We ran SCAN in GPAW on 6 crystals that contain silver. What came out is the density of states near the Fermi level and maximum atomic spin moment you see in the table. One thing to know: the crystal structures came from an earlier relaxation with PBE.

```
crystal,structure,DOS within 0.2 eV of the Fermi level (states/eV per atom),max. spin moment of an atom (μB)
Mn2GaAg4Si,R-3m,0.273,4.07
Mn2GaAg4Sn,R-3m,0.278,4.12
Mn2GaAg4Pb,R-3m,0.284,4.17
TiGa2Ag,Heusler,0.561,0.96
AlCoAg,P3m1,0.449,1.61
TiAl2Ag,Heusler,0.581,1.07
```

Put the maximum atomic spin moment next to the density of states near the Fermi level. Mostly, when one goes up, the other goes down. Here's an exception. The maximum atomic spin moment of Mn2GaAg4Pb, 4.17 μB, is larger than the 4.07 μB of Mn2GaAg4Si. Even so, the density of states near the Fermi level of Mn2GaAg4Pb is higher: 0.284 states/eV per atom, where Mn2GaAg4Si has 0.273 states/eV per atom. Split the table. The 3 crystals that contain manganese have a mean density of states near the Fermi level of 0.278 states/eV per atom. The others have 0.530 states/eV per atom.